## Table: band gaps of crystals that contain scandium

This entry records the band gaps of 6 crystals that contain scandium. The values came from GLLB-SC calculations run in GPAW. Structures used here came from an earlier relaxation with PBEsol. The mean atomic mass was added from the formula and did not come from the calculations.

\begin{tabular}{lrrr}
\hline
crystal & structure & band gap (eV) & mean atomic mass (u) \\
\hline
YScSi2O7 & C2 & 8.5 & 27.46 \\
NaScO2 & R-3m & 7.3 & 24.99 \\
Ba2ScNbO6 & P4/mmm & 2.2 & 50.85 \\
YScAlN3 & Imm2 & 2.1 & 33.81 \\
Sc4Te3Se3 & C2 & 1.5 & 79.95 \\
ScGaN2 & P-6m2 & 1.3 & 35.67 \\
\hline
\end{tabular}

The table showed a tendency for the mean atomic mass to be lower in crystals whose band gap was larger. YScSi2O7 and NaScO2 were one exception. Although YScSi2O7 had the larger band gap (8.5 eV, against 7.3 eV for NaScO2), its mean atomic mass of 27.46 u was higher than the 24.99 u of NaScO2. Of the crystals in the table, YScSi2O7 had the largest band gap (8.5 eV) and ScGaN2 the smallest band gap (1.3 eV).